This memo covers 11 point defects in crystals that contain oxygen. For each, maximum shift of a host atom, defect formation energy and outward shift of the neighbours were calculated with PBEsol, using VASP.

```
crystal,crystal structure,defect,max. shift of a host atom (Å),defect formation energy (eV),mean outward shift of neighbours (Å)
La2SeO2,C2/m,"O vacancy, +1% biaxial strain in the (10-10) plane, cell of 29 atoms",0.125,6.3,0.114
Mg3Mn2O5,C2/m,"Mn-on-Mg antisite (site 1 of 2), cell of 30 atoms",0.066,3.3,0.050
CuRhO2,R-3m,"Cu vacancy, +3% biaxial strain in the (0001) plane, cell of 27 atoms",0.133,0.7,0.062
BaSnO3,cubic perovskite,"Sn vacancy, cell of 39 atoms",0.126,10.6,0.095
Mg6ZnO7,C2/m,"Zn-on-Mg antisite (site 2 of 3), cell of 42 atoms",0.029,2.8,0.027
KNbO3,Amm2,"O vacancy (site 2 of 2), −1% biaxial strain in the (100) plane, cell of 29 atoms",0.137,5.3,0.093
Sr2ZrTiO6,I4/m,"O vacancy (4-fold site), cell of 29 atoms",0.128,6.3,0.064
MgZn4O5,Imm2,"Zn vacancy (site 2 of 2), cell of 29 atoms",0.210,5.6,0.195
HfTiO4,P2_1,"O vacancy (site 4 of 4), cell of 23 atoms",0.121,5.3,0.022
ZnHgO2,R3m,"Hg vacancy, cell of 27 atoms",0.250,2.7,-0.006
ZrHfO4,Pc,"Hf-on-Zr antisite, cell of 24 atoms",0.021,-0.3,-0.015
```

Crystals with a higher defect formation energy mostly have a larger outward shift of the neighbours as well. The O vacancy in HfTiO4 and the Cu vacancy in CuRhO2 do not fit. With 5.3 eV against 0.7 eV, the O vacancy in HfTiO4 has the higher defect formation energy. Its outward shift of the neighbours, 0.022 Å, is nonetheless smaller than that of the Cu vacancy in CuRhO2, 0.062 Å. Defects are taken as neutral, and atoms are exchanged with the pure elements in the energies given.